Results for point defects in crystals that contain aluminium: maximum shift of a host atom and outward shift of the neighbours

Calculated values of maximum shift of a host atom and outward shift of the neighbours are given for 13 point defects in crystals that contain aluminium. All calculations were carried out in VASP 6.6.1 at the PBEsol level.

| crystal | crystal structure | defect | max. shift of a host atom (Å) | mean outward shift of neighbours (Å) |
|---|---|---|---|---|
| AlInCuO4 | R3m | Al-on-Cu antisite, cell of 28 atoms | 0.20 | -0.10 |
| Y2AlInN4 | R3m | Al-on-In antisite, cell of 32 atoms | 0.47 | -0.11 |
| AlIn7Sb2As6 | Pm | In vacancy (site 1 of 7), cell of 31 atoms | 0.53 | -0.34 |
| Al2O3 | C2/m | O vacancy (site 2 of 3), cell of 29 atoms | 0.15 | -0.08 |
| AlBN2 | R3m | B-on-Al antisite, cell of 52 atoms | 0.20 | -0.20 |
| Al3InAs3P | Amm2 | P-on-Al antisite (next to 4 As), cell of 32 atoms | 0.09 | 0.05 |
| Al4GaP5 | Imm2 | Al vacancy (site 1 of 2), cell of 29 atoms | 0.18 | -0.15 |
| TiAlGa | I4_1md | Ti-on-Al antisite (next to 2 Al, 6 Ga and 4 Ti), cell of 24 atoms | 0.08 | 0.00 |
| Al3In2P5 | Imm2 | In-on-Al antisite (site 1 of 2), cell of 30 atoms | 0.15 | 0.14 |
| Al4GaN5 | R-3m | Ga-on-Al antisite (site 2 of 2), cell of 40 atoms | 0.04 | 0.03 |
| ScAl2InN4 | P2/m | In-on-Al antisite (site 1 of 2), cell of 32 atoms | 0.12 | 0.12 |
| GaAlAs2 | Cm | Al-on-Ga antisite (site 2 of 4), cell of 32 atoms | 0.01 | 0.00 |
| Al4SbP3 | Cm | P-on-Al antisite (site 4 of 4), cell of 32 atoms | 0.11 | 0.04 |

The largest outward shift of the neighbours in the table is found for the In-on-Al antisite in Al3In2P5 (0.14 Å), the smallest for the In vacancy in AlIn7Sb2As6 (-0.34 Å). In general, a larger maximum shift of a host atom goes with a smaller outward shift of the neighbours in this table, although the relation does not hold for every pair.

One deviation is found for the In-on-Al antisite in Al3In2P5 and the Al-on-Ga antisite in GaAlAs2. The maximum shift of a host atom is 0.15 Å for the In-on-Al antisite in Al3In2P5 and 0.01 Å for the Al-on-Ga antisite in GaAlAs2, while the outward shift of the neighbours is 0.14 Å and 0.00 Å, so the outward shift of the neighbours of the In-on-Al antisite in Al3In2P5 is larger despite its larger maximum shift of a host atom. Another exception is given by the In-on-Al antisite in ScAl2InN4 and the Ti-on-Al antisite in TiAlGa. Although the maximum shift of a host atom of the In-on-Al antisite in ScAl2InN4 is larger than that of the Ti-on-Al antisite in TiAlGa (0.12 Å against 0.08 Å), the outward shift of the neighbours of the In-on-Al antisite in ScAl2InN4 is larger (0.12 Å against 0.00 Å).